## Crystals of space group Pmm2: Poisson's ratio, volume per atom, longitudinal speed of sound and Debye temperature

The table below holds Poisson's ratio, volume per atom, longitudinal speed of sound and Debye temperature for 11 crystals of space group Pmm2. All values were calculated with PET-OMat-S using UPET.

| crystal | Poisson's ratio | volume per atom (Å³) | longitudinal speed of sound (km/s) | elastic Debye temperature (K) |
|---|---|---|---|---|
| SrCaAsI | 0.4170 | 45.47 | 2.820 | 101 |
| GaCu6Bi | 0.3980 | 14.50 | 3.607 | 205 |
| Ni3Ag3Sn2 | 0.3879 | 16.01 | 3.781 | 216 |
| HfTiV2Mo8 | 0.3862 | 16.89 | 5.297 | 299 |
| Ga2InAuSb4 | 0.3663 | 31.51 | 3.106 | 152 |
| ZrTaSiGe | 0.3643 | 17.60 | 4.658 | 277 |
| ScZr2V | 0.3627 | 21.22 | 4.188 | 235 |
| Ni3Cu3Sn2 | 0.3568 | 13.58 | 4.591 | 304 |
| AlBAsN | 0.3167 | 12.50 | 6.617 | 492 |
| MnFe2Co3Ni6 | 0.2895 | 11.07 | 5.839 | 474 |
| Al3Ga3As2P4 | 0.2460 | 21.76 | 6.079 | 418 |

The largest volume per atom belongs to SrCaAsI (45.47 Å³) and the smallest to MnFe2Co3Ni6 (11.07 Å³). Crystals with a higher Debye temperature mostly have a smaller volume per atom. Al3Ga3As2P4 vs GaCu6Bi: the Debye temperature of Al3Ga3As2P4 is higher (418 K vs 205 K), its volume per atom larger (21.76 Å³ vs 14.50 Å³). Contrary to the trend. Crystals that contain nickel: 3, mean volume per atom 13.55 Å³. All others: mean 22.68 Å³.

Caveat: some of these crystals exist only on paper, and calculations of this kind do not show which of them can be made.